### Crystals of two elements and their calculated minimum optical phonon frequency, Debye temperature and entropy at 298 K

PET-OMAD-S calculations with UPET were performed for 12 crystals of two elements, and the resulting minimum optical phonon frequency, Debye temperature and entropy at 298 K are given in the table.

```
crystal,structure,min. optical phonon at Γ (cm⁻¹),elastic Debye temperature (K),entropy at 298 K (J/(K·mol of atoms))
HfSe,WC type,223.02,350.95,33.16
K2S,antifluorite,125.01,247.49,39.72
Al3Ru2,I4/mmm,143.13,517.86,23.28
NbZn3,Cu3Au type,134.47,397.88,33.41
YPb3,Cu3Au type,65.86,101.18,54.22
SiGe,Imm2,94.94,366.33,27.08
Ti3Pt,Pm-3n,121.83,381.01,30.64
RbO,Immm,90.92,172.24,36.03
MgPt,WC type,171.66,203.79,36.68
LaTl3,Cu3Au type,55.32,143.00,56.01
AlNi,Pmmn,61.19,470.21,25.71
RuP4,P2_1/c,178.31,590.64,19.23
```

The highest Debye temperature is found for RuP4 (590.64 K), the lowest for YPb3 (101.18 K). A higher entropy at 298 K is generally accompanied by a lower Debye temperature, although the trend is not strict. An exception is provided by K2S and RbO: K2S has the higher entropy at 298 K (39.72 J/(K·mol of atoms) against 36.03 J/(K·mol of atoms)), yet its Debye temperature is higher (247.49 K against 172.24 K).